## Crystals of three elements: volume per atom, minimum optical phonon frequency and Young's modulus

The table below lists the volume per atom, minimum optical phonon frequency and Young's modulus of 14 crystals of three elements, all calculated with SevenNet-0 in SevenNet.

| crystal | volume per atom (Å³) | min. optical phonon at Γ (cm⁻¹) | Young's modulus (GPa) |
|---|---|---|---|
| Si6GeC7 (R3m) | 10.7 | 90.2 | 296.16 |
| Zr2NbO6 (P-3m1) | 11.1 | 102.1 | 223.24 |
| AlInO3 (R3c) | 10.6 | 138.2 | 208.96 |
| MgTa2O6 (P-42_1m) | 11.9 | 66.5 | 204.52 |
| CrFeO3 (R3c) | 10.4 | 158.8 | 170.92 |
| ZrZnO3 (R3c) | 12.1 | 80.2 | 161.74 |
| La3NbO7 (Cmmm) | 15.7 | -72.8 | 161.67 |
| WMoSi4 (C2/m) | 13.7 | 78.2 | 159.79 |
| NiCuPt2 (P-6m2) | 13.9 | 47.8 | 152.02 |
| Ti3NbSi8 (Amm2) | 14.6 | 96.3 | 116.36 |
| Cu2AgAu (Pmm2) | 15.3 | 56.4 | 71.33 |
| Pb2SeS (P4/mmm) | 28.6 | -45.5 | 55.01 |
| Eu2TeSe (R-3m) | 32.3 | 61.9 | 51.54 |
| Zn3Hg2Se5 (Imm2) | 26.4 | 26.2 | 42.89 |

The minimum optical phonon frequency spans from -72.8 cm⁻¹ for La3NbO7 up to 158.8 cm⁻¹ for CrFeO3. On the whole, a larger volume per atom goes along with a lower minimum optical phonon frequency in this set.

The trend breaks for Ti3NbSi8 relative to MgTa2O6, where a larger volume per atom (14.6 Å³ rather than 11.9 Å³) comes with a minimum optical phonon frequency that is higher, namely 96.3 cm⁻¹ rather than 66.5 cm⁻¹. The 3 crystals that contain selenium have a mean minimum optical phonon frequency of 14.2 cm⁻¹, against 76.5 cm⁻¹ for the rest.

The phonon frequencies are given with a sign convention in which imaginary values appear as negative numbers. If you see one, the structure is not stable in the form shown.